Results for crystals that contain zinc: density of states near the Fermi level and Fermi velocity

Using GPAW at the rSCAN level, I obtained the density of states near the Fermi level and Fermi velocity of 12 crystals that contain zinc, as listed below. I did not relax the structures again, as this had been done beforehand with PBEsol. The column of mean atomic mass needs no calculation, since the formula determines it.

| crystal | mean atomic mass (u) | DOS within 0.2 eV of the Fermi level (states/eV per atom) | mean Fermi velocity (×10⁵ m/s) |
|---|---|---|---|
| ZnAg (CsCl type) | 87 | 0.231 | 14.743 |
| ZnAg (P4/mmm) | 87 | 0.232 | 14.962 |
| ZnCd (WC type) | 89 | 0.245 | 13.155 |
| ZnSnTe2 (R-3m) | 110 | 0.285 | 7.560 |
| ZrZn2Ga (P4/mmm) | 73 | 0.289 | 6.770 |
| ZrZn2Al (P4/mmm) | 62 | 0.302 | 6.582 |
| HfZnCu2 (Heusler) | 93 | 0.303 | 6.451 |
| ZrZnCu2 (Heusler) | 71 | 0.305 | 5.933 |
| ZrZn2In (P4/mmm) | 84 | 0.320 | 6.506 |
| Li3Zn (I4/mmm) | 22 | 0.364 | 8.823 |
| TiZnCu2 (Heusler) | 60 | 0.389 | 4.716 |
| LaZnGa (P-6m2) | 91 | 0.841 | 3.491 |

Crystals with a higher Fermi velocity mostly have a lower density of states near the Fermi level. Not every pair follows this. For Li3Zn the Fermi velocity is 8.823 ×10⁵ m/s and for ZrZn2Al it is 6.582 ×10⁵ m/s, so Li3Zn has the higher Fermi velocity, yet the density of states near the Fermi level of Li3Zn, 0.364 states/eV per atom, is higher than that of ZrZn2Al, 0.302 states/eV per atom.